Calculations with HSE06, performed in the unnamed plane-wave code, provide the band gap, mean nearest-neighbour distance and ionisation energy of the 18 films with (110) faces shown below.

| crystal | crystal structure | film | band gap (eV) | mean nearest-neighbour distance (Å) | ionisation energy (eV) |
|---|---|---|---|---|---|
| Ba3ZnN2O(110) | P4/mmm | 14.4 Å | 1.26 | 2.265 | 2.806 |
| GeSn4Te5(110) | I4 | 13.9 Å | 1.20 | 2.912 | 4.637 |
| Ga2GeTe(110) | I-42d | 12.6 Å | 1.12 | 2.515 | 4.940 |
| Pb7Se2S5(110) | C2/m | 8.2 Å | 1.72 | 2.734 | 5.081 |
| La2SeNF(110) | C2/m | 11.4 Å | 2.96 | 2.455 | 5.092 |
| HgZnTe2(110) | I-42d | 6.7 Å | 1.94 | 2.653 | 5.549 |
| GaAlAs2(110) | I-42d | 14.0 Å | 1.44 | 2.444 | 5.574 |
| Cs4TlCl5(110) | I4 | 15.1 Å | 4.99 | 3.304 | 5.669 |
| MgVO3(110) | Cmcm | 18.6 Å | 3.51 | 1.795 | 5.727 |
| CdSiP2(110) | I-42d | 14.0 Å | 1.82 | 2.306 | 5.932 |
| MgZnTe2(110) | I-42d | 11.1 Å | 2.94 | 2.659 | 6.019 |
| YTaO4(110) | C2/c | 9.5 Å | 5.19 | 1.949 | 6.234 |
| Cd2SeS(110) | I-42d | 8.4 Å | 2.41 | 2.521 | 6.426 |
| LaTaO4(110) | Cmc2_1 | 11.4 Å | 5.60 | 1.983 | 6.664 |
| ZnCN2(110) | I-42d | 15.5 Å | 4.44 | 1.402 | 6.908 |
| Mg2V2O7(110) | C2/m | 5.0 Å | 4.55 | 1.749 | 8.606 |
| TiO2(110) | Pbcn | 3.5 Å | 4.94 | 1.776 | 8.732 |
| SrGeF6(110) | Fm-3m | 5.9 Å | 7.55 | 1.860 | 10.117 |

Across the table, the ionisation energy is usually higher where the band gap is larger. Compared with Cd2SeS(110), Cs4TlCl5(110) has a larger band gap (4.99 eV versus 2.41 eV) but a lower ionisation energy (5.669 eV versus 6.426 eV), contrary to the general pattern. In terms of band gap, Cs4TlCl5(110) (4.99 eV) and TiO2(110) (4.94 eV) are almost indistinguishable. Their ionisation energy, however, is 5.669 eV and 8.732 eV respectively.